### Crystals of four elements: computed minimum direct gaps

Here are the calculated minimum direct gaps for 11 crystals of four elements, obtained with HSE06@PBE in GPAW. The geometries come from a prior relaxation with r2SCAN. For completeness: the mean atomic mass is derived from the formula alone.

```
crystal	mean atomic mass (u)	minimum direct gap (eV)
LaTa2AlSe8 (C2)	96.63	1.302
Zr2HfPb3O9 (P3m1)	75.10	4.111
YGaIn4N6 (P3)	58.50	1.585
Sr2HfSnO6 (Fm-3m)	56.84	5.808
MgZnSi2As4 (I-4)	55.69	1.801
SiSn2PbO8 (P2)	50.06	2.598
Li2ZnSnS4 (Pc)	40.78	3.333
SiGeSn2O8 (P2)	38.84	4.026
HgSiH2O4 (Pmc2_1)	36.84	2.319
Mg4ZrSnO8 (P2/m)	31.08	5.333
Al4GaB3P8 (Cm)	28.62	1.658
```

The minimum direct gap is largest for Sr2HfSnO6 (5.808 eV) and smallest for LaTa2AlSe8 (1.302 eV). The mean atomic mass does not follow the minimum direct gap in any clear way in this set. For the 6 crystals that contain oxygen, the minimum direct gap averages 4.032 eV. The remaining crystals average 1.936 eV.

Some of these crystals exist only on paper, and calculations like these do not tell whether all of them can be made.